**Computed band gaps, crystals of space group Fm-3m**

Given: the band gaps of 11 crystals of space group Fm-3m, as calculated with MS2 in GPAW 26.7.0. The geometries come from an earlier relaxation with another method, PBEsol. Unlike the other columns, the mean atomic mass comes from the formula, not from the calculations.

| crystal | mean atomic mass (u) | band gap (eV) |
|---|---|---|
| KNa2AlF6 | 22.60 | 5.686 |
| KNa2ScF6 | 24.40 | 5.479 |
| ZrNiF6 | 32.99 | 3.288 |
| ZrMnF6 | 32.52 | 2.945 |
| KNa2IrF6 | 39.13 | 1.598 |
| Rb2GaAuF6 | 55.16 | 0.753 |
| K3Bi | 81.57 | 0.542 |
| Fe3Si | 48.91 | 0.000 |
| In3Au | 135.36 | 0.000 |
| Cs2MnTlF6 | 63.91 | 0.000 |
| LiScAl6 | 26.72 | 0.000 |

- As a tendency, the band gap is smaller where the mean atomic mass is higher.
- An exception: Rb2GaAuF6 has a higher mean atomic mass than LiScAl6 (55.16 u against 26.72 u), and still its band gap of 0.753 eV is larger than that of LiScAl6, 0.000 eV.
- Split the table: 3 crystals contain sodium, with a mean band gap of 4.254 eV. The others average 0.941 eV.